For 11 crystals of four elements, the density and density of states near the Fermi level were calculated with WC in SIESTA 5.4.2 and collected in the table below.

```
crystal               density (g/cm³)  DOS within 0.2 eV of the Fermi level (states/eV per atom)
InNi2AuSb (P3m1)                 10.8                                                       0.41
AlAuTeSe (P4/nmm)                 7.8                                                       0.26
KScRu2O6 (I-42m)                  5.6                                                       0.68
Pd2Pt2Si3Ge (Pm)                 10.3                                                       0.28
Na2TiMoO6 (P4/mmm)                4.1                                                       0.08
MgZnGeSb2 (P-6m2)                 5.1                                                       0.36
Mg3Sn2As2O2 (I4/mmm)              5.0                                                       0.05
Mn2Co2Ni3Pd (Pmm2)                9.3                                                       1.23
NbVCN (P-6m2)                     6.1                                                       0.54
Ni2Pt2SiGe (P4mm)                12.8                                                       0.14
BaNiTeS (Pmm2)                    6.0                                                       0.63
```

Knowing the density of a crystal here gave no clear indication of its density of states near the Fermi level. Of the crystals in the table, 3 contain oxygen. Their mean density was 4.9 g/cm³, against 8.5 g/cm³ for the others. Some of the crystals listed here exist only on paper. The calculations did not establish whether each of them can be made.